Degree of spin polarisation near the Fermi level, net spin moment per atom and density of states near the Fermi level of crystals of space group Fm-3m

The table lists the degree of spin polarisation near the Fermi level, net spin moment per atom and density of states near the Fermi level of 15 crystals of space group Fm-3m, as calculated with r2SCAN in the unnamed code.

| crystal | degree of spin polarisation (%) | net moment per atom (μB) | DOS within 0.2 eV of the Fermi level (states/eV per atom) |
|---|---|---|---|
| Sc6Cr2CN | 27 | 1.13 | 0.43 |
| AlRu3 | 51 | 0.64 | 0.85 |
| Ni3Pd | 73 | 0.60 | 1.03 |
| Sr2FeBiO6 | 52 | 0.50 | 0.05 |
| La2TiMnS6 | 1 | 0.47 | 0.20 |
| La2TiFeO6 | 100 | 0.40 | 0.24 |
| Ba2FePbO6 | 68 | 0.39 | 0.13 |
| Ca2CuOsO6 | 29 | 0.33 | 0.44 |
| CaLaRu2O6 | 86 | 0.31 | 0.38 |
| K2OsBr6 | 100 | 0.22 | 0.57 |
| Na2OsBr6 | 100 | 0.22 | 0.51 |
| Rb2OsBr6 | 100 | 0.22 | 0.61 |
| Ba2TiRuO6 | 100 | 0.20 | 0.21 |
| ZrCuF6 | 100 | 0.12 | 0.53 |
| CeTl3F6 | 69 | 0.09 | 0.37 |

A general tendency is observed for the net spin moment per atom to fall as the degree of spin polarisation near the Fermi level rises. The tendency is not followed by La2TiFeO6 and CeTl3F6. Although the degree of spin polarisation near the Fermi level of La2TiFeO6 is higher (100 % against 69 %), its net spin moment per atom is larger than that of CeTl3F6 (0.40 μB against 0.09 μB). Values of net spin moment per atom extend from 0.09 μB, calculated for CeTl3F6, up to 1.13 μB, calculated for Sc6Cr2CN.